For 7 crystals of space group P6/mmm, the electron mean free path at 300 K and formation energy have been calculated with r2SCAN, using the unnamed code. The results are collected in the table below.

```
crystal	electron mean free path at 300 K (nm)	formation energy (eV/atom)
YPt6B2	17.5	-0.766
SrGa2Pt3	14.7	-0.946
ZrB2	47.1	-1.068
In2Ni3Au	8.5	-0.041
TiB2	37.4	-1.121
SrPt6B2	19.7	-0.618
HfB2	45.9	-1.070
```

Crystals with a longer electron mean free path at 300 K tend to have a lower formation energy, although the relation is not strict. The comparison of ZrB2 with TiB2 runs against this tendency. Although the electron mean free path at 300 K of ZrB2 is longer, at 47.1 nm compared with 37.4 nm, its formation energy of -1.068 eV/atom is higher than the -1.121 eV/atom of TiB2.

The tendency is not followed by SrPt6B2 and SrGa2Pt3 either. For SrPt6B2 the electron mean free path at 300 K is 19.7 nm and for SrGa2Pt3 it is 14.7 nm, so that SrPt6B2 has the longer electron mean free path at 300 K. Its formation energy, however, is higher: -0.618 eV/atom for SrPt6B2 against -0.946 eV/atom for SrGa2Pt3. At the upper end of the range, In2Ni3Au reaches a formation energy of -0.041 eV/atom. At the lower end stands TiB2, with -1.121 eV/atom.